The table below lists the formation energy, mean nearest-neighbour distance and minimum optical phonon frequency of 8 crystals that contain tin, calculated with PET-OMat-S in UPET.

| crystal | structure | formation energy (eV/atom) | mean nearest-neighbour distance (Å) | min. optical phonon at Γ (cm⁻¹) |
|---|---|---|---|---|
| Ge2SnTe2Se | Cm | -0.1921 | 2.8030 | 50 |
| HfMn6Ge2Sn4 | P6/mmm | -0.1894 | 2.6213 | 50 |
| ZnSnAs2 | P3m1 | -0.1493 | 2.5503 | 39 |
| InCu9Sn2 | P-6m2 | 0.2677 | 2.5790 | 27 |
| Cu5Au4Sn3 | P3m1 | 0.0360 | 2.7415 | -31 |
| Sn3Pb5Se8 | P2/m | -0.5163 | 3.0496 | -49 |
| SnSeSN2 | I-4m2 | 0.7140 | 2.1288 | -61 |
| CaSn2PbSe6 | P4/mmm | -0.2841 | 2.8578 | -116 |

- The mean nearest-neighbour distance and the formation energy largely move against each other, and a lower formation energy is found mostly among the crystals whose mean nearest-neighbour distance is larger.
- Not every pair follows it, however. For InCu9Sn2 the mean nearest-neighbour distance is 2.5790 Å and for ZnSnAs2 it is 2.5503 Å, so InCu9Sn2 has the larger mean nearest-neighbour distance, but its formation energy of 0.2677 eV/atom is higher than the -0.1493 eV/atom found for ZnSnAs2.
- The formation energy ranges from -0.5163 eV/atom for Sn3Pb5Se8 to 0.7140 eV/atom for SnSeSN2.

Where the table gives a negative phonon frequency, that frequency is in fact imaginary, so the crystal is not stable in the structure shown.